Calculated defect formation energy, outward shift of the neighbours, maximum shift of a host atom and density of states near the Fermi level for point defects in crystals that contain carbon

Each of the 10 point defects in crystals that contain carbon in the table was calculated with r2SCAN in the unnamed plane-wave code, and the table gives the resulting defect formation energy, outward shift of the neighbours, maximum shift of a host atom and density of states near the Fermi level.

```
crystal    crystal structure                                                                    defect  defect formation energy (eV)  mean outward shift of neighbours (Å)  max. shift of a host atom (Å)  DOS within 0.4 eV of the Fermi level (states/eV per atom)
HfTi5W2C8               C2/m                                Ti vacancy (site 1 of 3), cell of 31 atoms                         7.112                                  0.06                           0.10                                                       0.26
Zr2Al4C5                R-3m                                Al vacancy (site 1 of 2), cell of 43 atoms                         5.867                                  0.30                           0.44                                                       0.10
TaMoC2                 P-6m2                                              Mo vacancy, cell of 35 atoms                         5.694                                  0.18                           0.20                                                       0.42
TiTaNbC3                  Cm  Nb vacancy, +0.75% biaxial strain in the (10-10) plane, cell of 23 atoms                         5.368                                  0.05                           0.07                                                       0.22
HfNbCN                   R3m                                              Hf vacancy, cell of 27 atoms                         3.830                                  0.08                           0.18                                                       0.24
TiMo2SiC4               P3m1                                Mo vacancy (site 3 of 4), cell of 47 atoms                         2.198                                  0.25                           0.31                                                       0.33
TiW2CN2                P-6m2                                         C-on-N antisite, cell of 24 atoms                         1.606                                 -0.01                           0.01                                                       0.29
Nb6BC3                  Amm2                                 C vacancy (next to 1 B), cell of 29 atoms                         1.156                                 -0.02                           0.08                                                       0.38
TiVC2                 P4/mmm                        C vacancy (next to 4 Ti and 2 V), cell of 31 atoms                         0.590                                  0.09                           0.16                                                       0.38
TiTaC2                  R-3m                                       Ti-on-Ta antisite, cell of 28 atoms                        -0.653                                 -0.01                           0.02                                                       0.27
```

There is a general tendency for a larger outward shift of the neighbours to go with a larger maximum shift of a host atom. A departure from this pattern is seen for the C-on-N antisite in TiW2CN2 and the C vacancy in Nb6BC3. Their outward shifts of the neighbours are -0.01 Å and -0.02 Å, so the C-on-N antisite in TiW2CN2 has the larger outward shift of the neighbours, but the maximum shifts of a host atom are 0.01 Å and 0.08 Å, so the maximum shift of a host atom of the C-on-N antisite in TiW2CN2 is smaller. Among these crystals, the Al vacancy in Zr2Al4C5 has the largest maximum shift of a host atom, 0.44 Å, and the C-on-N antisite in TiW2CN2 has the smallest, 0.01 Å.